Crystals of space group P4/mmm that contain phosphorus compared by density, formation energy and volume per atom

With PET-OMAD-S in UPET 0.3.1, we calculate the density, formation energy and volume per atom of 9 crystals of space group P4/mmm that contain phosphorus and list them below. The formula fixes the mean atomic mass, so no calculation enters it.

| crystal | mean atomic mass (u) | density (g/cm³) | formation energy (eV/atom) | volume per atom (Å³) |
|---|---|---|---|---|
| In2Pt8P | 165.57 | 17.56 | -0.4257 | 15.7 |
| GaPt5P | 153.73 | 17.19 | -0.4848 | 14.8 |
| YPbPSe | 101.51 | 6.74 | -1.0033 | 25.0 |
| TaNbP2 | 83.95 | 8.80 | -0.5888 | 15.8 |
| CsSn2PCl6 | 61.40 | 3.36 | -0.6222 | 30.4 |
| RbSn2PCl6 | 56.66 | 3.14 | -0.5982 | 30.0 |
| Li2PbPN | 53.21 | 5.81 | -0.0225 | 15.2 |
| KSn2PCl6 | 52.02 | 2.91 | -0.5815 | 29.7 |
| Mg2CdPCl3 | 42.62 | 3.38 | -1.1626 | 20.9 |

Crystals with a larger volume per atom mostly have a lower density. TaNbP2 and Li2PbPN break the tendency. The volume per atom is larger for TaNbP2 (15.8 Å³, against 15.2 Å³), while the density is higher for TaNbP2 (8.80 g/cm³, against 5.81 g/cm³). We see that TaNbP2 is denser than Li2PbPN despite the larger volume per atom. Its atoms weigh 83.95 u on average, while those of Li2PbPN weigh 53.21 u. Because density is mass per atom divided by volume per atom, the heavier atoms decide the outcome. We cannot tell from such calculations whether every crystal here can be made. A few of them exist only on paper.